This table lists the surface energy and mean nearest-neighbour distance of 10 films with (001) faces, calculated with SevenNet-0 in SevenNet.

```
crystal      crystal structure    film  surface energy (J/m²)  mean nearest-neighbour distance (Å)
SiGeO4(001)             P2_1/c   7.1 Å                   1.31                               1.7060
LiAlO2(001)           P4_12_12   9.4 Å                   1.55                               1.7787
HfN(001)             rock salt  15.9 Å                   1.06                               2.1967
Ca3AsN(001)               Pnma   6.6 Å                   0.58                               2.4402
WSi2(001)               I4/mmm  15.6 Å                   1.13                               2.5918
Pd(001)                    fcc   3.9 Å                   1.33                               2.7254
RbF(001)             rock salt  17.2 Å                   0.15                               2.8287
CaBi2(001)                Cmcm   9.1 Å                   0.31                               3.1484
In(001)                    bcc   5.7 Å                   0.30                               3.2208
BaSe(001)            rock salt  16.7 Å                   0.24                               3.2949
```

Values of the surface energy lie between 0.15 J/m², for RbF(001), and 1.55 J/m², for LiAlO2(001). As a tendency, the mean nearest-neighbour distance is smaller for crystals whose surface energy is higher. One case that departs from this is Pd(001), whose surface energy of 1.33 J/m² exceeds the 1.06 J/m² of HfN(001), while its mean nearest-neighbour distance of 2.7254 Å is larger than the 2.1967 Å of HfN(001). A second departure from the tendency appears in the comparison of In(001) with RbF(001). Here In(001) has the higher surface energy (0.30 J/m² versus 0.15 J/m²), whereas its mean nearest-neighbour distance, 3.2208 Å, is larger than the 2.8287 Å computed for RbF(001). SiGeO4(001) and Pd(001) differ little in the surface energy, at 1.31 J/m² and 1.33 J/m², but their mean nearest-neighbour distance, 1.7060 Å and 2.7254 Å, is distinctly different.